### Density and minimum optical phonon frequency across crystals that contain tin

Using CP2K with optB88-vdW, we calculated the density and minimum optical phonon frequency of 7 crystals that contain tin. The table summarises these values.

| crystal | structure | density (g/cm³) | min. optical phonon at Γ (cm⁻¹) |
|---|---|---|---|
| SnS2 | P6_3mc | 4.28 | 31.64 |
| TiSn3Te4S4 | C2/m | 4.99 | 13.42 |
| PtSnS4 | P-3m1 | 5.76 | 31.48 |
| SnBiSbTe4 | R3m | 6.43 | 29.93 |
| SnO2 | rutile | 6.59 | 133.48 |
| HgSnTeSe | R3m | 7.47 | 54.81 |
| HfNiSn | half-Heusler | 10.23 | 162.32 |

- There is a general tendency for the minimum optical phonon frequency to be higher in crystals whose density is higher.
- Not every pair follows this. Although SnBiSbTe4 has a higher density than SnS2 (6.43 g/cm³ against 4.28 g/cm³), its minimum optical phonon frequency is lower (29.93 cm⁻¹ against 31.64 cm⁻¹).
- For the 3 crystals that contain sulfur, the mean minimum optical phonon frequency comes to 25.51 cm⁻¹. The remaining crystals average 95.13 cm⁻¹.
- HfNiSn has the highest minimum optical phonon frequency of the table, 162.32 cm⁻¹. At the other end is TiSn3Te4S4, with 13.42 cm⁻¹.